This section treats 10 point defects in crystals that contain tellurium. The table gives their distance to the site's neighbours and change in volume per atom, each computed with r2SCAN in VASP.

```
crystal     crystal structure                                                               defect  mean distance to neighbours (Å)  change in volume (%)
Bi2TeO2                I4/mmm                                           Pb-doped, cell of 25 atoms                             2.51                   2.3
In3CuP2Te2              P-4m2                                           Ge-doped, cell of 32 atoms                             2.58                   0.7
CsAuTe                   Pmma  Sb-doped, −2.4% biaxial strain in the (001) plane, cell of 24 atoms                             2.60                   0.6
Zn5CdTe6                   Cm                                                               10% Li                             2.67                  −0.1
ZnCu2GeTe4                I-4                                           Au-doped, cell of 40 atoms                             2.69                   0.2
HgZnTe2                P6_3mc                                           Al-doped, cell of 32 atoms                             2.69                   1.2
Hg8Te7Se                 Pmm2                                                             12.5% Al                             2.70                  −0.4
Cd2TeSe                Pmn2_1                                                             12.5% Bi                             2.87                   0.3
InTlTe2                I4/mcm                                                               25% Pb                             3.01                   0.8
HgTe              zinc blende                                                                25% I                             3.17                   8.4
```

- Among these crystals, HgTe with 25% I has the largest change in volume per atom, 8.4 %, and Hg8Te7Se with 12.5% Al the smallest, −0.4 %.
- The distance to the site's neighbours does not follow the change in volume per atom in any evident way here.
- If we separate the 3 crystals that contain mercury from the rest, their mean change in volume per atom is 3.1 %, against 0.7 % for the remainder.